For 6 crystals that contain nitrogen, I calculated the effective electron mass and refractive index with LDA in Quantum ESPRESSO, and the results are in the table below. The crystal structures were relaxed with PBE before these calculations. Keep in mind that the mean atomic mass comes from the formula, not from the calculations.

| crystal | mean atomic mass (u) | electron mass (mₑ) | long-wavelength refractive index |
|---|---|---|---|
| GaN (zinc blende) | 42 | 0.147 | 2.478 |
| GaAlN2 (P3m1) | 31 | 0.232 | 2.278 |
| AlGaInN3 (P3m1) | 42 | 0.261 | 2.851 |
| ScAl2InN4 (P3m1) | 34 | 0.280 | 2.450 |
| ScGaInN3 (P3m1) | 45 | 0.328 | 3.160 |
| YScInN3 (P3m1) | 48 | 0.476 | 3.093 |

Broadly speaking, a crystal with a higher mean atomic mass also has a higher refractive index, but the pattern is not strict. Compare YScInN3 with ScGaInN3. The mean atomic mass of YScInN3 is higher (48 u against 45 u), and still its refractive index of 3.093 is lower than that of ScGaInN3, which is 3.160. The highest refractive index belongs to ScGaInN3 (3.160), while GaAlN2 has the lowest (2.278). One caveat: calculations like these can't show that every crystal here can be made, and some exist only on paper.